Calculated work function and density of states near the Fermi level of films with (100) faces

The work function and density of states near the Fermi level listed here for 16 films with (100) faces are calculated values (LDA, Quantum ESPRESSO 7.5). All crystal structures had been relaxed with PBEsol before these calculations.

| crystal | crystal structure | film | work function (eV) | DOS within 0.2 eV of the Fermi level (states/eV per atom) |
|---|---|---|---|---|
| FeNi3Pt(100) | – | 7 Å, Pt at the surface | 5.63 | 1.4 |
| Ir2Ru3B10(100) | – | 7 Å, Ir at the surface | 5.52 | 0.3 |
| CoP(100) | – | 8 Å, P at the surface | 5.33 | 0.7 |
| CuAu(100) | Pmmn | 4.2 Å | 5.20 | 0.3 |
| InAu3(100) | Pmmn | 9.4 Å | 5.18 | 0.4 |
| CoNiSi4(100) | P4/nmm | 7.5 Å | 5.18 | 0.4 |
| Nb2Te3(100) | C2/m | 12.4 Å | 4.76 | 0.5 |
| CoNiSi(100) | Pnma | 9.8 Å | 4.67 | 0.9 |
| TaVN2(100) | Imm2 | 8.5 Å | 4.53 | 0.7 |
| TiNiGe2(100) | Pmn2_1 | 9.7 Å | 4.53 | 0.6 |
| CaPd2SbAs(100) | – | 9 Å, Sb at the surface | 4.46 | 0.5 |
| Ga5Bi2Sb3(100) | – | 14 Å, Bi at the surface | 4.42 | 0.4 |
| BaNi2AsP(100) | I4mm | 7.9 Å | 3.89 | 0.8 |
| Sc2InNi2(100) | – | 7 Å, Ni at the surface | 3.63 | 0.7 |
| LaTiSi2(100) | Pmn2_1 | 9.3 Å | 3.44 | 0.8 |
| Sr2CdPt2(100) | Immm | 6.8 Å | 3.43 | 0.4 |

No pattern connecting density of states near the Fermi level and work function emerges from this table. FeNi3Pt(100) has the largest work function in the table (5.63 eV), and Sr2CdPt2(100) has the smallest work function (3.43 eV).